### Minimum direct gap and surface energy of films with (110) faces that contain oxygen

GPAW calculations with r2SCAN supplied the minimum direct gap and surface energy of the 14 films with (110) faces that contain oxygen tabulated below.

| crystal | crystal structure | film | minimum direct gap (eV) | surface energy (J/m²) |
|---|---|---|---|---|
| Al4CO4(110) | Cmc2_1 | 9.6 Å | 0.4 | 2.61 |
| Si2N2O(110) | Cmc2_1 | 9.4 Å | 4.5 | 2.02 |
| MgO(110) | zinc blende | 21.2 Å | 3.9 | 1.52 |
| HfSnO4(110) | I4_1md | 9.6 Å | 3.1 | 1.50 |
| SnO2(110) | rutile | 10.1 Å | 1.3 | 1.39 |
| TaAlO4(110) | I4_1md | 9.2 Å | 3.6 | 1.31 |
| Cd2Sn3O8(110) | C2/m | 10.9 Å | 1.6 | 1.17 |
| AlPO4(110) | C222_1 | 10.2 Å | 6.0 | 1.09 |
| YAsO4(110) | I4_1/amd | 10.0 Å | 4.3 | 0.99 |
| CdO(110) | zinc blende | 9.0 Å | 0.7 | 0.90 |
| Zn3SO2(110) | Cmc2_1 | 15.3 Å | 2.1 | 0.71 |
| TiO2(110) | rutile | 6.5 Å | 2.8 | 0.51 |
| Ag4WO4(110) | I4/mmm | 9.9 Å | 1.2 | 0.47 |
| NaNO2(110) | Imm2 | 6.1 Å | 3.1 | 0.16 |

The minimum direct gap ranges from 0.4 eV for Al4CO4(110) to 6.0 eV for AlPO4(110). Across these crystals, minimum direct gaps and surface energies vary without evident connection.